## Crystals of space group R-3m: longitudinal speed of sound, Debye temperature, shear modulus and mean nearest-neighbour distance

Below are 18 crystals of space group R-3m, each with its longitudinal speed of sound, Debye temperature, shear modulus and mean nearest-neighbour distance as calculated with PET-OMat-S in UPET 0.3.1.

```json
[
  {"crystal": "Cs2ZrFe3F12", "longitudinal speed of sound (km/s)": 3.7, "elastic Debye temperature (K)": 258.09, "shear modulus (GPa)": 16, "mean nearest-neighbour distance (Å)": 2.1583},
  {"crystal": "SiSn4", "longitudinal speed of sound (km/s)": 3.7, "elastic Debye temperature (K)": 219.78, "shear modulus (GPa)": 23, "mean nearest-neighbour distance (Å)": 2.7284},
  {"crystal": "Be2AlGaIr4", "longitudinal speed of sound (km/s)": 5.1, "elastic Debye temperature (K)": 394.78, "shear modulus (GPa)": 111, "mean nearest-neighbour distance (Å)": 2.5073},
  {"crystal": "Ti4VC5", "longitudinal speed of sound (km/s)": 9.8, "elastic Debye temperature (K)": 891.00, "shear modulus (GPa)": 171, "mean nearest-neighbour distance (Å)": 2.1408},
  {"crystal": "Sr2Pd3Pt", "longitudinal speed of sound (km/s)": 3.8, "elastic Debye temperature (K)": 235.84, "shear modulus (GPa)": 35, "mean nearest-neighbour distance (Å)": 2.9510},
  {"crystal": "Pb5TeSe4", "longitudinal speed of sound (km/s)": 3.0, "elastic Debye temperature (K)": 175.16, "shear modulus (GPa)": 22, "mean nearest-neighbour distance (Å)": 3.1317},
  {"crystal": "Ta4NbC5", "longitudinal speed of sound (km/s)": 6.5, "elastic Debye temperature (K)": 543.16, "shear modulus (GPa)": 175, "mean nearest-neighbour distance (Å)": 2.2328},
  {"crystal": "Cs2ZrZn3F12", "longitudinal speed of sound (km/s)": 4.0, "elastic Debye temperature (K)": 274.15, "shear modulus (GPa)": 19, "mean nearest-neighbour distance (Å)": 2.1379},
  {"crystal": "Zr5SiN8", "longitudinal speed of sound (km/s)": 7.3, "elastic Debye temperature (K)": 531.51, "shear modulus (GPa)": 77, "mean nearest-neighbour distance (Å)": 2.0580},
  {"crystal": "Zn2Cr3AlS8", "longitudinal speed of sound (km/s)": 6.1, "elastic Debye temperature (K)": 407.57, "shear modulus (GPa)": 39, "mean nearest-neighbour distance (Å)": 2.3701},
  {"crystal": "ZnPbS2", "longitudinal speed of sound (km/s)": 3.4, "elastic Debye temperature (K)": 150.97, "shear modulus (GPa)": 10, "mean nearest-neighbour distance (Å)": 2.7009},
  {"crystal": "SiGe5N8", "longitudinal speed of sound (km/s)": 8.7, "elastic Debye temperature (K)": 829.08, "shear modulus (GPa)": 178, "mean nearest-neighbour distance (Å)": 1.9241},
  {"crystal": "La2Al3Ru", "longitudinal speed of sound (km/s)": 4.5, "elastic Debye temperature (K)": 287.25, "shear modulus (GPa)": 34, "mean nearest-neighbour distance (Å)": 2.9575},
  {"crystal": "CaPd4O8", "longitudinal speed of sound (km/s)": 4.9, "elastic Debye temperature (K)": 346.25, "shear modulus (GPa)": 34, "mean nearest-neighbour distance (Å)": 2.0822},
  {"crystal": "Zr5HfN8", "longitudinal speed of sound (km/s)": 6.8, "elastic Debye temperature (K)": 480.36, "shear modulus (GPa)": 77, "mean nearest-neighbour distance (Å)": 2.1358},
  {"crystal": "VGeN2", "longitudinal speed of sound (km/s)": 6.5, "elastic Debye temperature (K)": 627.10, "shear modulus (GPa)": 106, "mean nearest-neighbour distance (Å)": 2.1304},
  {"crystal": "FeNi2Pt", "longitudinal speed of sound (km/s)": 5.0, "elastic Debye temperature (K)": 370.10, "shear modulus (GPa)": 81, "mean nearest-neighbour distance (Å)": 2.5183},
  {"crystal": "Li3Fe3PtO8", "longitudinal speed of sound (km/s)": 5.5, "elastic Debye temperature (K)": 448.29, "shear modulus (GPa)": 47, "mean nearest-neighbour distance (Å)": 2.0789}
]
```

The mean nearest-neighbour distance ranges from 1.9241 Å for SiGe5N8 up to 3.1317 Å for Pb5TeSe4. Crystals with a larger mean nearest-neighbour distance mostly have a lower Debye temperature.

Compare Ta4NbC5 and CaPd4O8. The mean nearest-neighbour distance of Ta4NbC5 is larger, 2.2328 Å against 2.0822 Å, but its Debye temperature is higher: 543.16 K against 346.25 K. Ti4VC5 and Li3Fe3PtO8 also break the tendency. Ti4VC5 has the larger mean nearest-neighbour distance of the two, 2.1408 Å against 2.0789 Å, while its Debye temperature of 891.00 K is higher than the 448.29 K of Li3Fe3PtO8. The mean nearest-neighbour distance of Ti4VC5 is 2.1408 Å, that of Zr5HfN8 2.1358 Å, close to each other. Yet the Debye temperature is 891.00 K for Ti4VC5 and 480.36 K for Zr5HfN8.